**Crystals of space group C222: bulk modulus and volume per atom**

For 10 crystals of space group C222, the bulk modulus and volume per atom were calculated at the Stillinger-Weber level in LAMMPS 22 Jul 2025. The results are tabulated below.

| crystal | bulk modulus (GPa) | volume per atom (Å³) |
|---|---|---|
| Zn5TeSeS3 | 81 | 22.12 |
| Zn5Te2SeS2 | 82 | 23.96 |
| Zn3Te2S | 82 | 25.45 |
| ZnCdHgSe3 | 57 | 26.08 |
| Zn3Te2Se | 68 | 26.46 |
| Cd6TeSeS4 | 56 | 26.71 |
| CdHg2Se3 | 52 | 27.99 |
| Hg6Te4SeS | 47 | 31.18 |
| ZnCd3HgTe4Se | 47 | 31.45 |
| CdHg2Te3 | 42 | 33.79 |

The upper end of the volume per atom range was 33.79 Å³, for CdHg2Te3. The lower end was 22.12 Å³, for Zn5TeSeS3. In most cases, the crystals with the higher bulk modulus showed the smaller volume per atom.

Zn3Te2S and Zn5TeSeS3 went against this trend. Zn3Te2S had the higher bulk modulus of the two (82 GPa against 81 GPa), yet its volume per atom was larger: 25.45 Å³ against 22.12 Å³. A mean volume per atom of 30.10 Å³ was found for the 5 crystals that contain mercury, compared with 24.94 Å³ for the remainder.

Calculations of this kind did not show whether all of these crystals could be synthesised, and some were known only as hypothetical structures.